### Change in volume per atom and maximum gap near the Fermi level across point defects in crystals that contain silicon

Below are 10 point defects in crystals that contain silicon with their change in volume per atom and maximum gap near the Fermi level, all computed at the GFN1-xTB level using tblite 0.8.0.

| crystal | crystal structure | defect | change in volume (%) | max. gap near the Fermi level (eV) |
|---|---|---|---|---|
| SiC7 | P-42m | As-doped, −1% biaxial strain in the (001) plane, cell of 32 atoms | 1.4 | 3.5 |
| Si4GeC5 | P3m1 | Bi-doped, cell of 40 atoms | 2.3 | 2.0 |
| Si5PbC6 | Cm | Ga-doped, cell of 24 atoms | 1.5 | 1.8 |
| Si4SnC5 | R3m | Ge-doped, cell of 70 atoms | 0.2 | 1.8 |
| Si3SnC4 | R3m | In-doped, cell of 32 atoms | 0.7 | 1.4 |
| Si5SnC6 | R3 | 5% Sb | 1.4 | 1.3 |
| SiC | R-3m | 3.85% Ga | 0.7 | 0.8 |
| Si11Sn | Cm | P-doped, cell of 36 atoms | -0.8 | 0.5 |
| SiGe | Cm | P-doped, cell of 36 atoms | -0.9 | 0.3 |
| Si3Ge | R3m | 6.25% As, +4.5% biaxial strain in the (0001) plane | -0.3 | 0.3 |

- Broadly, a larger change in volume per atom goes with a larger maximum gap near the Fermi level in this set.
- Si5SnC6 with 5% Sb runs against this trend: its change in volume per atom is larger than that of Ge-doped Si4SnC5 (1.4 % against 0.2 %), yet its maximum gap near the Fermi level, at 1.3 eV, is smaller than the 1.8 eV of Ge-doped Si4SnC5.
- Mean change in volume per atom: 1.2 % for the 7 crystals that contain carbon, -0.7 % for the others.
- In this set, the change in volume per atom is largest for Bi-doped Si4GeC5 (2.3 %) and smallest for P-doped SiGe (-0.9 %).